**Calculated formation energy and volume per atom of crystals of space group Fmm2 that contain oxygen**

In a series of unnamed-code calculations with PBEsol, the formation energy and volume per atom were determined for 7 crystals of space group Fmm2 that contain oxygen, and the table summarizes the outcome. The column giving the mean atomic mass is determined by the formula of each crystal rather than by the calculations.

| crystal | formation energy (eV/atom) | volume per atom (Å³) | mean atomic mass (u) |
|---|---|---|---|
| Ca2Ti2SO5 | -2.9474 | 13.7 | 29 |
| Ca2Ti2S3O3 | -2.3804 | 15.6 | 32 |
| Ca2V2S3O3 | -1.9983 | 14.8 | 33 |
| Ca2Ti2S5O | -1.8157 | 18.0 | 35 |
| Ca2Zr2S3O3 | -2.5361 | 17.7 | 41 |
| Ba2CaTi4PbO12 | -3.0000 | 12.3 | 45 |
| Ca2Hf2S3O3 | -2.5575 | 17.4 | 58 |

Crystals with a higher formation energy tend to have a larger volume per atom as well, although the trend is not strict. One pair that departs from this trend is Ca2V2S3O3 and Ca2Zr2S3O3. Although the formation energy of Ca2V2S3O3 is higher (-1.9983 eV/atom compared with -2.5361 eV/atom), its volume per atom of 14.8 Å³ is smaller than the 17.7 Å³ found for Ca2Zr2S3O3.